# Computed maximum shift of a host atom and outward shift of the neighbours for a set of point defects in crystals that contain tellurium

The maximum shift of a host atom and outward shift of the neighbours shown for these 12 point defects in crystals that contain tellurium are calculated values, obtained with r2SCAN in GPAW.

```
crystal      crystal structure                                             defect  max. shift of a host atom (Å)  mean outward shift of neighbours (Å)
CdCu2SnTe4               I-42m                       Cd vacancy, cell of 31 atoms                           0.22                                 -0.22
Ge4SnTe3Se2                 Cm  Ge-on-Se antisite (site 2 of 2), cell of 30 atoms                           0.24                                 -0.15
Ga7Te10                    R32         Ga vacancy (site 3 of 3), cell of 33 atoms                           1.26                                 -0.12
NaSbTe2                   R-3m                Te-on-Na antisite, cell of 28 atoms                           0.10                                 -0.05
WTeS                         –          S-on-Te antisite, sheet, cell of 36 atoms                           0.12                                 -0.02
Ga2Te5                    I4/m                       Ga vacancy, cell of 27 atoms                           0.23                                  0.07
Li2Cu2TeSe                P4mm                Te-on-Se antisite, cell of 24 atoms                           0.22                                  0.07
K2Te              antifluorite                        K vacancy, cell of 23 atoms                           0.13                                  0.11
GeTe                       R3m                Te-on-Ge antisite, cell of 32 atoms                           0.23                                  0.13
Nb3Te4                  P6_3/m                Te-on-Nb antisite, cell of 28 atoms                           0.38                                  0.17
LiMn2InTe4               I-42m                In-on-Mn antisite, cell of 32 atoms                           0.18                                  0.18
KInTe2                  I4/mcm                 K-on-In antisite, cell of 32 atoms                           0.48                                  0.45
```

As far as this table goes, maximum shift of a host atom and outward shift of the neighbours appear unrelated.